## Band gap, formation energy and volume per atom for a set of crystals that contain potassium

The table lists the band gap, formation energy and volume per atom of 7 crystals that contain potassium, calculated with OFR2 in VASP 6.6.1.

| crystal | structure | band gap (eV) | formation energy (eV/atom) | volume per atom (Å³) |
|---|---|---|---|---|
| KSrTi2O6 | P4/mmm | 0.00 | −2.86 | 11.9 |
| KNbO3 | P4mm | 1.62 | −2.66 | 12.8 |
| KSrNb2O6 | P4/mmm | 0.00 | −2.86 | 12.8 |
| KSrHf2O6 | P4/mmm | 0.00 | −3.07 | 13.9 |
| KSrZr2O6 | P4/mmm | 0.00 | −2.96 | 14.3 |
| KMg4As2P | P4/mmm | 1.26 | −0.69 | 24.0 |
| K2O | rutile | 0.65 | −1.00 | 25.2 |

Crystals with a higher formation energy tend to have a larger band gap as well. KMg4As2P and KNbO3 go against this tendency. The formation energy of KMg4As2P is higher (−0.69 eV/atom against −2.66 eV/atom), while its band gap is smaller: 1.26 eV against 1.62 eV. On average, the formation energy is −2.94 eV/atom for the 4 crystals that contain strontium and −1.45 eV/atom for the rest. Among these crystals, the formation energy is highest for KMg4As2P and lowest for KSrHf2O6, at −0.69 eV/atom and −3.07 eV/atom respectively.